### Calculated mean nearest-neighbour distance, band gap and density of crystals of space group R-3

Using GPAW with PBEsol, the mean nearest-neighbour distance, band gap and density were computed for 13 crystals of space group R-3. The table below summarises the results.

```
crystal    mean nearest-neighbour distance (Å)  band gap (eV)  density (g/cm³)
TiTa6                                     2.82            0.0           15.345
AlInTe3                                   2.79            0.0            6.017
InMo6Se8                                  2.54            0.0            7.202
Pd3PtSe8                                  2.54            0.0            8.210
LiBiCl6                                   2.51            0.8            3.658
ScCu3Se3                                  2.44            0.7            6.272
La4Hf3O12                                 2.13            4.2            8.337
LaMg2SbO6                                 2.05            3.5            5.224
ScAgGe2O6                                 1.99            1.8            4.894
Li2TaSbO6                                 1.98            3.2            6.477
Mg3WO6                                    1.95            3.3            5.360
CaMgSi2O6                                 1.86            5.2            3.193
BaTiB2O6                                  1.57            2.5            4.203
```

A mean band gap of 3.4 eV was found for the 7 crystals that contain oxygen, against 0.2 eV for the rest. A smaller band gap was usually found in the crystals whose mean nearest-neighbour distance was larger. Compared with BaTiB2O6, La4Hf3O12 had a larger mean nearest-neighbour distance, 2.13 Å against 1.57 Å, and yet a larger band gap, 4.2 eV against 2.5 eV, contrary to the tendency. Another such case was found for LaMg2SbO6 and Li2TaSbO6. Of the two, LaMg2SbO6 had the larger mean nearest-neighbour distance, at 2.05 Å compared with 1.98 Å for Li2TaSbO6, but its band gap was larger, at 3.5 eV against 3.2 eV. Band gaps calculated with PBEsol are usually smaller than measured ones.